Minimum direct gap and effective hole mass of crystals that contain gallium

The table lists the minimum direct gap and effective hole mass of 12 crystals that contain gallium, as calculated with optB88-vdW in CP2K. The calculations were done on structures that had previously been relaxed with PBEsol. The mean atomic mass column is obtained from the formula alone, not from the calculations.

| crystal | structure | mean atomic mass (u) | minimum direct gap (eV) | hole mass (mₑ) |
|---|---|---|---|---|
| LiGaO2 | P4_12_12 | 27 | 3.3 | 1.74 |
| Ga2O3 | R-3c | 37 | 2.9 | 1.40 |
| LiGaTe2 | I-42d | 83 | 1.7 | 0.32 |
| YAlGa2N4 | R3m | 39 | 1.4 | 0.67 |
| Al2GaAs3 | Imm2 | 58 | 1.4 | 0.19 |
| GaBP2 | R3m | 36 | 1.3 | 0.26 |
| Al2GaInBN5 | R3m | 32 | 1.1 | 0.67 |
| YScGa2N4 | R3m | 41 | 1.1 | 0.53 |
| AlGa4As3P2 | R3m | 59 | 0.8 | 0.15 |
| Al7GaSb4As4 | Cm | 65 | 0.5 | 0.20 |
| Ga5As4P | R3m | 68 | 0.5 | 0.09 |
| Sc5GaN6 | P2/m | 32 | 0.3 | 0.39 |

Of all crystals in the table, Ga5As4P has the smallest effective hole mass (0.09 mₑ) and LiGaO2 the largest (1.74 mₑ). A tendency can be seen for the mean atomic mass to be lower in crystals whose effective hole mass is larger. An exception is found for LiGaTe2 and Al2GaAs3: the effective hole mass of LiGaTe2 is larger (0.32 mₑ against 0.19 mₑ), yet its mean atomic mass is higher (83 u against 58 u). A further exception is seen for YScGa2N4 and GaBP2, where YScGa2N4 has the larger effective hole mass (0.53 mₑ vs. 0.26 mₑ) while its mean atomic mass, 41 u, is higher than that of GaBP2, 36 u. The 4 crystals that contain arsenic have a mean effective hole mass of 0.16 mₑ, the others one of 0.75 mₑ.